### Volume per atom, minimum optical phonon frequency, maximum zone-centre phonon frequency without LO shift and formation energy of crystals that contain phosphorus

The volume per atom, minimum optical phonon frequency, maximum zone-centre phonon frequency without LO shift and formation energy given here for 9 crystals that contain phosphorus come from PET-MAD-S 1.6 calculations in UPET 0.3.1.

```
crystal	structure	volume per atom (Å³)	min. optical phonon at Γ (cm⁻¹)	max. phonon at Γ, no LO shift (cm⁻¹)	formation energy (eV/atom)
B5PN4	R3m	6.85	217	1186.51	-0.844
Ga2B2PN3	Cm	10.18	-81	983.35	-0.468
Ru2AsP	Pmn2_1	14.37	94	383.13	-0.448
ZnCu5BiAsP2	Amm2	16.09	-82	333.43	0.151
TaNbP2	P4/mmm	16.25	-195	334.50	-0.549
ZrP2S6	Fdd2	27.98	35	591.85	-0.837
LiPTe2	R3m	29.82	39	342.07	-0.227
In6Sb3As2P	Pm	31.03	34	292.46	-0.276
Ba3ZnP2S	P4/mmm	33.38	37	410.10	-1.465
```

As a rule, the maximum zone-centre phonon frequency without LO shift is lower where the formation energy is higher. Ga2B2PN3 is an exception: its formation energy is higher than that of Ba3ZnP2S (-0.468 eV/atom against -1.465 eV/atom), yet its maximum zone-centre phonon frequency without LO shift is higher (983.35 cm⁻¹ against 410.10 cm⁻¹).

For B5PN4 the formation energy is -0.844 eV/atom and the maximum zone-centre phonon frequency without LO shift is 1186.51 cm⁻¹. For ZrP2S6 they are -0.837 eV/atom and 591.85 cm⁻¹, so only the maximum zone-centre phonon frequency without LO shift differs clearly. The maximum zone-centre phonon frequency without LO shift ranges from 292.46 cm⁻¹ for In6Sb3As2P to 1186.51 cm⁻¹ for B5PN4.

Phonon frequencies listed as negative are imaginary. A structure with such a mode is not stable in the form given. Whether each of these crystals can be made is not settled by such calculations, and some are known only on paper.